Computed distance to the site's neighbours, maximum atomic spin moment and maximum gap near the Fermi level of point defects in crystals that contain silicon

The table lists the distance to the site's neighbours, maximum atomic spin moment and maximum gap near the Fermi level of 9 point defects in crystals that contain silicon, calculated with PBEsol in the unnamed code.

| crystal | crystal structure | defect | mean distance to neighbours (Å) | max. spin moment of an atom (μB) | max. gap near the Fermi level (eV) |
|---|---|---|---|---|---|
| BeAg2SiS4 | I-4 | Sb-doped, cell of 40 atoms | 2.51 | 0.111 | 1.1 |
| BaSi2 | Pnma | Fe-doped, cell of 48 atoms | 2.38 | 2.590 | 0.2 |
| TiNi4SiO8 | F-43m | Sb-doped, cell of 28 atoms | 2.24 | 1.508 | 0.3 |
| SiC | zinc blende | 12.5% V | 1.94 | 0.749 | 1.5 |
| Ga4SiSnO10 | Amm2 | 5% N | 1.93 | 0.531 | 1.2 |
| MgZnSi2N4 | Pc | C-doped, cell of 32 atoms | 1.81 | 0.328 | 2.6 |
| SiO2 | P4_12_12 | H-doped, cell of 48 atoms | 1.80 | 0.133 | 3.2 |
| ZrSiO4 | I4_1/a | 6.25% N | 1.73 | 0.480 | 2.8 |
| SrSiO3 | C2/c | B-doped, cell of 30 atoms | 1.47 | 0.332 | 4.1 |

In most pairs of crystals, the one whose maximum gap near the Fermi level is larger has the smaller distance to the site's neighbours. Take Sb-doped BeAg2SiS4 and Fe-doped BaSi2. The maximum gap near the Fermi level of Sb-doped BeAg2SiS4 is larger, 1.1 eV against 0.2 eV, but its distance to the site's neighbours, 2.51 Å, is larger than that of Fe-doped BaSi2, 2.38 Å. Of all entries, the largest distance to the site's neighbours belongs to Sb-doped BeAg2SiS4 (2.51 Å) and the smallest distance to the site's neighbours to B-doped SrSiO3 (1.47 Å).